### Crystals that contain aluminium: shear modulus, elastic constant C13, Poisson's ratio and elastic constant C33

Listed below are 11 crystals that contain aluminium together with their shear modulus, elastic constant C13, Poisson's ratio and elastic constant C33, as calculated in MACE 0.3.16 at the MACE-MPA-0 level.

```
crystal             shear modulus (GPa)  C13 (GPa)  Poisson's ratio  C33 (GPa)
Ca2TaAlO6 (P4/mmm)                 97.1      102.8             0.27        286
TiAlBi2O6 (P4/mmm)                 78.1      118.0             0.29        229
AlInCoRu (P4mm)                    71.5      115.5             0.29        202
AlCdCoRu (P4mm)                    55.2      115.3             0.30        178
AlGa3S6 (R3)                       23.3       49.0             0.38        147
TiAlAg (I4mm)                      53.7       97.5             0.30        141
AlInAu6 (P4/mmm)                    6.5      105.8             0.47        129
AlGaSe3 (R32)                      23.1       38.6             0.34        115
Sc2AlGaSe6 (R3)                    26.6       23.9             0.26         76
AlAgTe2 (R3m)                       8.6       27.0             0.39         66
AlIn2Sb3 (I-4m2)                   19.2       36.0             0.31         59
```

For the shear modulus, the extremes are Ca2TaAlO6 (97.1 GPa) and AlInAu6 (6.5 GPa), the former being the highest and the latter the lowest. There is a tendency, rather than a strict rule, for a higher shear modulus to accompany a higher elastic constant C33. The trend does not hold for Sc2AlGaSe6 and AlInAu6. Although the shear modulus of Sc2AlGaSe6 is higher (26.6 GPa against 6.5 GPa), its elastic constant C33 of 76 GPa is lower than the 129 GPa of AlInAu6. These results do not tell us which of the crystals can be made. Some of them exist only on paper.